Calculated distance to the site's neighbours and change in volume per atom across arsenic-doped crystals

Listed below are 10 arsenic-doped crystals, each with its distance to the site's neighbours and change in volume per atom as calculated with PBEsol in GPAW.

```
crystal    crystal structure                      defect  mean distance to neighbours (Å)  change in volume (%)
Cs2TiPCl               P-6m2  As-doped, cell of 35 atoms                           2.5570                 0.934
ZrSiS                 P4/nmm  As-doped, cell of 24 atoms                           2.6787                 0.524
Si2Ge3                    Cm  As-doped, cell of 30 atoms                           2.4722                 0.506
Si3Ge5Sn2                R3m  As-doped, cell of 30 atoms                           2.5649                 0.465
CaGaGe              P6_3/mmc  As-doped, cell of 36 atoms                           2.5909                 0.294
Si3Ge2Sn                P3m1  As-doped, cell of 24 atoms                           2.4978                 0.219
Si5Ge                  I-4m2  As-doped, cell of 30 atoms                           2.4544                 0.112
Si11Ge                  P3m1  As-doped, cell of 48 atoms                           2.4247                -0.127
Si2Ge                  P-3m1  As-doped, cell of 24 atoms                           2.4592                -0.331
Si7Ge                   Amm2  As-doped, cell of 32 atoms                           2.4246                -0.356
```

At the top of the range in change in volume per atom stands As-doped Cs2TiPCl with 0.934 %, while As-doped Si7Ge, with -0.356 %, sits at the bottom. Broadly, the change in volume per atom and the distance to the site's neighbours move in the same direction: the larger the one, the larger the other, with some exceptions. Against this tendency, As-doped Cs2TiPCl has a larger change in volume per atom than As-doped CaGaGe (0.934 % against 0.294 %) but a smaller distance to the site's neighbours (2.5570 Å against 2.5909 Å).